# Data brief: formation energy and lattice parameter a of crystals of space group P2_1/c that contain oxygen

For 14 crystals of space group P2_1/c that contain oxygen, the formation energy and lattice parameter a were calculated with SevenNet-l3i5+D3(BJ) using SevenNet. The results are tabulated below.

\begin{tabular}{lrr}
\hline
crystal & formation energy (eV/atom) & a (Å) \\
\hline
KAgO2 & -0.63 & 6.003 \\
KAuO2 & -0.72 & 5.878 \\
NbNO & -1.70 & 5.007 \\
GeSnO4 & -1.70 & 5.504 \\
BaSnO2 & -2.09 & 5.266 \\
SrSnO2 & -2.12 & 5.034 \\
SiGeO4 & -2.21 & 5.127 \\
HfSnO4 & -2.65 & 5.812 \\
Ca2HfSnO6 & -2.95 & 5.552 \\
HfSiO4 & -3.04 & 5.277 \\
BaLa2HfO6 & -3.38 & 5.889 \\
ZrO2 & -3.41 & 5.168 \\
ZrHfO4 & -3.46 & 5.855 \\
HfO2 & -3.63 & 5.106 \\
\hline
\end{tabular}

No clear relation between the formation energy and the lattice parameter a appeared in this table. The highest formation energy in the table belonged to KAgO2 (−0.63 eV/atom), the lowest to HfO2 (−3.63 eV/atom).